## Calculated Debye temperature and mean nearest-neighbour distance for crystals that contain oxygen

For 9 crystals that contain oxygen the table gives Debye temperature and mean nearest-neighbour distance. The numbers were calculated with SevenNet-0+D3(BJ), run in SevenNet.

```
crystal    structure  elastic Debye temperature (K)  mean nearest-neighbour distance (Å)
Sr2ZnTeO6       C2/m                         350.63                                2.072
SnSiO4            P2                         249.42                                1.720
Ba2AgSbO6       I4/m                         309.44                                2.173
ScTaSi2O8      I-4m2                         645.56                                1.706
RbK2Nb3O9       P3m1                         350.29                                2.095
Li2SnO3       Cmc2_1                         374.41                                1.949
In2Pb2O5        Ima2                         248.04                                2.181
LaZnSbO       P4/nmm                         223.89                                2.559
KTaO3           Cmmm                         429.04                                2.146
```

ScTaSi2O8 has the highest Debye temperature in the table, 645.56 K, while LaZnSbO has the lowest, 223.89 K. Mean nearest-neighbour distance and Debye temperature roughly move against each other: where the mean nearest-neighbour distance is larger, the Debye temperature is mostly lower. Take KTaO3 and SnSiO4: the mean nearest-neighbour distance is larger for KTaO3 (2.146 Å against 1.720 Å), but the Debye temperature is higher (429.04 K against 249.42 K). The mean nearest-neighbour distance barely separates SnSiO4 (1.720 Å) from ScTaSi2O8 (1.706 Å). The Debye temperature does: 249.42 K against 645.56 K.